# The Fermi velocity and elastic constant C12 of crystals of the CsCl type

For 10 crystals of the CsCl type I calculated the Fermi velocity and elastic constant C12 with PW91, running the calculations in SIESTA. The results are in the table that follows.

| crystal | mean Fermi velocity (×10⁵ m/s) | C12 (GPa) |
|---|---|---|
| ZnAg | 14.72 | 101 |
| MnZn | 3.43 | 125 |
| ZrCu | 2.94 | 117 |
| TiAu | 2.82 | 131 |
| FePd | 2.79 | 159 |
| LaAg | 4.57 | 51 |
| LiAg | 10.27 | 43 |
| LiHg | 12.13 | 30 |
| MgAu | 13.71 | 84 |
| CuPd | 4.02 | 148 |

As a tendency, the Fermi velocity falls as the elastic constant C12 rises in this table. ZnAg and LiAg go against this: with 101 GPa against 43 GPa, ZnAg has the higher elastic constant C12, while its Fermi velocity (14.72 ×10⁵ m/s) is higher than that of LiAg (10.27 ×10⁵ m/s).